Films that contain cadmium and their calculated band gap, electron affinity and ionisation energy

Calculations with PBEsol in PySCF 2.15.1 have given us the band gap, electron affinity and ionisation energy of 7 films that contain cadmium, which are set out in the table below. All calculations start from structures that had previously been relaxed with PBE.

| crystal | crystal structure | film | band gap (eV) | electron affinity (eV) | ionisation energy (eV) |
|---|---|---|---|---|---|
| CdS(110) | zinc blende | 4.2 Å | 2.12 | 3.99 | 6.107 |
| Cd2SeS(11-20) | R3m | 4.3 Å | 2.07 | 3.83 | 5.899 |
| CdSe(110) | zinc blende | 4.4 Å | 1.98 | 3.80 | 5.779 |
| CdHgS2(11-20) | R3m | 4.2 Å | 1.69 | 4.09 | 5.784 |
| Cd3Te2Se(010) | Imm2 | 6.9 Å | 1.52 | 3.89 | 5.414 |
| CdTe(11-20) | wurtzite | 11.7 Å | 1.42 | 3.91 | 5.337 |
| In2CdSe4(101) | I-42m | 15.9 Å | 0.77 | 5.01 | 5.783 |

The highest ionisation energy in the table belongs to CdS(110) (6.107 eV), and the lowest to CdTe(11-20) (5.337 eV). As the ionisation energy becomes higher, the band gap generally becomes larger as well, though a few crystals may depart from this pattern. Against this trend, In2CdSe4(101) combines a higher ionisation energy than Cd3Te2Se(010) (5.783 eV versus 5.414 eV) with a band gap that is smaller (0.77 eV versus 1.52 eV). CdSe(110) and In2CdSe4(101) have almost the same ionisation energy (5.779 eV and 5.783 eV), yet their band gap differs clearly, at 1.98 eV and 0.77 eV.